**Crystals that contain oxygen: band gap and bulk modulus**

The table below lists the band gap and bulk modulus of 13 crystals that contain oxygen, all calculated with r2SCAN in the unnamed plane-wave code.

```json
[
  {"crystal": "HfO2", "structure": "P4_2/mnm", "band gap (eV)": 4.5, "bulk modulus (GPa)": 224},
  {"crystal": "MgAl2O4", "structure": "spinel", "band gap (eV)": 6.2, "bulk modulus (GPa)": 201},
  {"crystal": "CdAl2O4", "structure": "spinel", "band gap (eV)": 3.4, "bulk modulus (GPa)": 196},
  {"crystal": "SrZrO3", "structure": "cubic perovskite", "band gap (eV)": 3.9, "bulk modulus (GPa)": 167},
  {"crystal": "SrLaAlO4", "structure": "I4mm", "band gap (eV)": 3.5, "bulk modulus (GPa)": 161},
  {"crystal": "Nb2O5", "structure": "C2/m", "band gap (eV)": 2.8, "bulk modulus (GPa)": 153},
  {"crystal": "TiOF2", "structure": "P4_2/mmc", "band gap (eV)": 2.4, "bulk modulus (GPa)": 148},
  {"crystal": "PbZrO3", "structure": "Amm2", "band gap (eV)": 3.1, "bulk modulus (GPa)": 132},
  {"crystal": "BaScO2F", "structure": "P4/mmm", "band gap (eV)": 3.6, "bulk modulus (GPa)": 128},
  {"crystal": "ZnCdO2", "structure": "P3m1", "band gap (eV)": 0.4, "bulk modulus (GPa)": 118},
  {"crystal": "Li2O2", "structure": "P6_3/mmc", "band gap (eV)": 2.8, "bulk modulus (GPa)": 81},
  {"crystal": "MgO2H2", "structure": "P-3m1", "band gap (eV)": 5.2, "bulk modulus (GPa)": 46},
  {"crystal": "GaAsO4", "structure": "P3_121", "band gap (eV)": 4.1, "bulk modulus (GPa)": 36}
]
```

There is no obvious connection between the bulk modulus and the band gap across these crystals. The band gap spans from 0.4 eV for ZnCdO2 up to 6.2 eV for MgAl2O4.